For 11 crystals of four elements we have calculated the Fermi velocity and density of states near the Fermi level with PBE, using Elk, and the results are collected in the following table. All crystal structures were first relaxed with a different method, namely r2SCAN, and then used in these calculations. One column stands apart: the mean atomic mass is fixed by the formula and is not a result of the calculations.

```
crystal           mean atomic mass (u)  mean Fermi velocity (×10⁵ m/s)  DOS within 0.2 eV of the Fermi level (states/eV per atom)
TaRuCN (P4/mmm)                  77.01                             3.9                                                       0.68
TaPtIrW (Pmm2)                  188.02                             4.2                                                       0.67
TaVCN (P4/mmm)                   64.48                             5.1                                                       0.56
NbMoCN (P4/mmm)                  53.72                             6.1                                                       0.56
TiNbCN (P4/mmm)                  41.70                             7.4                                                       0.37
HgSnTeS (P4/mmm)                119.74                             7.5                                                       0.26
CdSnTeS (P4/mmm)                 97.69                             7.6                                                       0.17
ZrNbCN (P4/mmm)                  52.54                             7.8                                                       0.37
TiTaCN (P4/mmm)                  63.71                             7.9                                                       0.35
HfNbCN (P4/mmm)                  74.35                             8.2                                                       0.35
TaNbCN (P4/mmm)                  74.97                             8.2                                                       0.41
```

Consider the series TiNbCN 7.4 ×10⁵ m/s, ZrNbCN 7.8 ×10⁵ m/s, HfNbCN 8.2 ×10⁵ m/s. One element is replaced by the next one down its group, and each time the Fermi velocity increases. The Fermi velocity tends to run against the density of states near the Fermi level. Crystals whose density of states near the Fermi level is higher mostly show a lower Fermi velocity, though not in every case. Compare TaNbCN with HgSnTeS. The density of states near the Fermi level is 0.41 states/eV per atom for TaNbCN and 0.26 states/eV per atom for HgSnTeS, so that of TaNbCN is higher. Even so, the Fermi velocity of TaNbCN, 8.2 ×10⁵ m/s, is higher than that of HgSnTeS, 7.5 ×10⁵ m/s. The comparison of HfNbCN with CdSnTeS likewise runs against the trend. The density of states near the Fermi level of HfNbCN is higher (0.35 states/eV per atom versus 0.17 states/eV per atom), but its Fermi velocity of 8.2 ×10⁵ m/s is higher than the 7.6 ×10⁵ m/s of CdSnTeS. Among the 5 crystals that contain tantalum, the mean Fermi velocity is 5.9 ×10⁵ m/s. The remaining crystals have a mean of 7.4 ×10⁵ m/s.